Crystals of space group P3m1, with density and formation energy

Given below are density and formation energy of 11 crystals of space group P3m1, as calculated with r2SCAN using VASP.

| crystal | density (g/cm³) | formation energy (eV/atom) |
|---|---|---|
| ZrTiN2 | 6.42 | -1.93 |
| MgZnCd2O4 | 5.60 | -1.68 |
| TaNb2VN4 | 9.53 | -1.33 |
| HfNb2CN2 | 9.98 | -1.25 |
| Al3NiPt | 7.53 | -0.86 |
| AlGa2AsP2 | 3.97 | -0.57 |
| Zn5SnTeSe5 | 5.17 | -0.52 |
| CoNiPtSi6 | 6.47 | -0.41 |
| Pt7Si2Ge2 | 14.47 | -0.37 |
| ZnCuTe2 | 5.98 | -0.28 |
| SiPb3 | 7.54 | 0.39 |

Pt7Si2Ge2 has the highest density in the table, at 14.47 g/cm³. AlGa2AsP2 has the lowest, at 3.97 g/cm³. The formation energy and the density vary independently of each other in this set, as far as can be seen. The 3 crystals that contain silicon have a mean density of 9.49 g/cm³, the others a mean of 6.77 g/cm³.